### Densities of states near the Fermi level of crystals of three elements

Using VASP 6.6.1 with LAK, we computed the densities of states near the Fermi level of 12 crystals of three elements. The table gives the values. Before these calculations, all structures had already been relaxed with PBEsol. The mean atomic mass needed no calculation beyond the formula.

```
crystal	DOS within 0.2 eV of the Fermi level (states/eV per atom)	mean atomic mass (u)
KNi2Se2 (I4/mmm)	1.05	62.9
Au2PbP2 (Cmcm)	0.32	132.6
Y2MgGe2 (P4/mbm)	0.23	69.5
AlPd2Ge (C222)	0.42	78.1
In6Ni3Ag (P3m1)	0.23	97.3
TiSiN (Pmn2_1)	0.20	30.0
ZrTiSi2 (P2_1/m)	0.25	48.8
AlGaAu (R-3m)	0.27	97.9
NiIr3Si4 (R3)	0.26	93.5
NiPtSi4 (R-3m)	0.30	61.0
V4C3N (Pm-3m)	0.55	31.7
AuSn2Sb2 (C2/c)	0.38	135.6
```

Of the crystals in the table, KNi2Se2 had the highest density of states near the Fermi level (1.05 states/eV per atom) and TiSiN the lowest density of states near the Fermi level (0.20 states/eV per atom). In this table, the mean atomic mass and the density of states near the Fermi level showed no clear relation to each other.